For 12 crystals that contain aluminium I give here the elastic constant C12 and density of states near the Fermi level. The values come from my own calculations with PBEsol, run in VASP. I did not calculate the mean atomic mass: it follows from the formula alone.

```
crystal          structure  C12 (GPa)  mean atomic mass (u)  DOS within 0.2 eV of the Fermi level (states/eV per atom)
ZnAlCo        half-Heusler       93.9                    50                                                        0.5
Al2BSb3               P3m1       35.6                    72                                                        0.0
AlWMo                 I4mm      165.0                   102                                                        0.8
AlFe3           Cu3Au type      173.6                    49                                                        0.6
TaAlRu2            Heusler      162.7                   103                                                        0.0
Al2NiCu                R3m       94.2                    44                                                        0.5
Al2CoAg            Heusler      134.8                    55                                                        0.6
Mn3AlPt4             Im-3m      220.3                   122                                                        0.6
AlGaO3    cubic perovskite      128.6                    29                                                        0.4
NbAlCoRu              P4mm      187.7                    70                                                        0.7
Ta2Al5Rh            P4/mmm      140.0                    75                                                        0.6
ZrAl2Cu             P4/nmm       74.3                    52                                                        0.4
```

On the whole, the density of states near the Fermi level is higher where the elastic constant C12 is higher. The tendency does not hold for TaAlRu2 and ZnAlCo: with 162.7 GPa the elastic constant C12 of TaAlRu2 is higher than the 93.9 GPa of ZnAlCo, while the density of states near the Fermi level of TaAlRu2, 0.0 states/eV per atom, is lower than that of ZnAlCo, 0.5 states/eV per atom. Compare AlWMo and TaAlRu2: similar elastic constant C12, 165.0 GPa and 162.7 GPa, but distinctly different density of states near the Fermi level, 0.8 states/eV per atom and 0.0 states/eV per atom.